The data set covers 11 crystals of three elements. Their band gaps are computed values, from PBEsol+D3 calculations run in SIESTA. The calculations use structures previously relaxed with a different method, PBE+D3(BJ). Mean atomic masses are included for reference and are derived from the formulae, not from the calculations.

| crystal | structure | mean atomic mass (u) | band gap (eV) |
|---|---|---|---|
| Bi2SbTe3 | P3m1 | 153.8 | 0.0 |
| Bi3SbTe6 | C2/m | 151.4 | 0.2 |
| BiSb3Te6 | Cm | 134.0 | 0.0 |
| GeSn4Se10 | P-3m1 | 89.1 | 0.0 |
| Ga2TeSe | R3m | 86.5 | 0.3 |
| Sn2Se3S | C2/m | 84.4 | 0.5 |
| Ga4Se3S | P3m1 | 68.5 | 0.9 |
| GeSeS | P3m1 | 61.2 | 0.0 |
| Mg3Sn5O8 | P4mm | 49.7 | 1.0 |
| ZnGa2S4 | I-42m | 47.6 | 2.0 |
| ZnGa2S4 | P-42m | 47.6 | 2.1 |

Splitting the table, the 4 crystals that contain gallium average 1.3 eV in band gap, and the remainder 0.2 eV. In most cases, the entries with a higher mean atomic mass are those with a smaller band gap. Ga2TeSe and GeSeS go against this tendency. The mean atomic mass of Ga2TeSe is higher (86.5 u compared with 61.2 u), but its band gap, at 0.3 eV, is larger than the 0.0 eV of GeSeS.